For 12 crystals of space group P3m1, we report the minimum direct gap, density and mean nearest-neighbour distance as obtained from calculations with MS2, run in VASP. Unlike the other columns, the mean atomic mass is not calculated in these runs. It is derived from the formula alone.

```
crystal     minimum direct gap (eV)  density (g/cm³)  mean atomic mass (u)  mean nearest-neighbour distance (Å)
Al2GaSb2As                    0.826              4.6                 73.69                                 2.55
LuYO3                         4.698              8.1                 62.37                                 2.22
YScO3                         4.444              4.9                 36.37                                 2.18
YAlO3                         3.400              4.5                 32.78                                 1.96
GaAlP2                        2.167              3.2                 39.66                                 2.36
BaTiSe3                       0.928              5.2                 84.42                                 2.72
SiGe                          1.200              3.9                 50.36                                 2.39
ScAlP2                        2.124              2.4                 33.47                                 2.42
AlInP2                        2.052              3.7                 50.94                                 2.41
Lu2YSc3O9                     4.222              6.6                 47.85                                 2.17
AlBP2                         1.884              2.6                 24.93                                 2.08
AlGaSbAs                      0.687              4.8                 73.35                                 2.50
```

Among the crystals listed, the largest mean nearest-neighbour distance belongs to BaTiSe3 (2.72 Å) and the smallest mean nearest-neighbour distance to YAlO3 (1.96 Å). A larger mean nearest-neighbour distance mostly goes together with a higher mean atomic mass in this set, with some exceptions. Set against LuYO3, ScAlP2 breaks the pattern: with 2.42 Å its mean nearest-neighbour distance is larger than the 2.22 Å of LuYO3, but with 33.47 u its mean atomic mass is lower than the 62.37 u of LuYO3.